What follows is a table of 14 crystals that contain barium together with their maximum zone-centre phonon frequency without LO shift and band gap. The values are not measured but calculated, using HSE06 as implemented in the unnamed code. Unlike the other columns, the mean atomic mass requires no calculation of this kind, since it is fixed by the formula alone.

```
crystal     structure  max. phonon at Γ, no LO shift (cm⁻¹)  band gap (eV)  mean atomic mass (u)
BaMgAl3         I-4m2                                316.37           0.00                    49
Ba2HfSe2S2     I4/mmm                                344.81           1.44                    96
BaSrZr2O6        Imm2                                804.86           5.03                    50
Ba2HfTaO6       Fm-3m                                778.62           0.00                    73
Ba2TiTaO6       Fm-3m                                743.70           0.00                    60
BaAsF            Cmcm                                248.46           0.00                    77
Ba2TaInO6       Fm-3m                                830.73           5.95                    67
Ba6SiGeO2      P4/mmm                                322.01           0.00                    96
BaNaNb2O6      P4/mmm                                738.77           0.00                    44
Ba3GaO          Pm-3m                                160.52           0.00                   100
Ba2ScRuO6       Fm-3m                                780.72           1.89                    52
BaNiCu2           R3m                                216.60           0.00                    81
Ba3Ni            Cmmm                                113.68           0.00                   118
BaMgSi3         I-4m2                                333.49           0.00                    49
```

The maximum zone-centre phonon frequencies without LO shift range from 113.68 cm⁻¹ for Ba3Ni up to 830.73 cm⁻¹ for Ba2TaInO6. The band gap and the maximum zone-centre phonon frequency without LO shift tend to go together: where the band gap is larger, the maximum zone-centre phonon frequency without LO shift is mostly higher as well. The tendency does not hold everywhere. Compared with Ba2HfTaO6, Ba2HfSe2S2 has the larger band gap (1.44 eV against 0.00 eV) but a maximum zone-centre phonon frequency without LO shift that is lower, 344.81 cm⁻¹ against 778.62 cm⁻¹. A mean maximum zone-centre phonon frequency without LO shift of 784.35 cm⁻¹ is found for the 3 crystals that contain tantalum, and of 398.21 cm⁻¹ for the rest.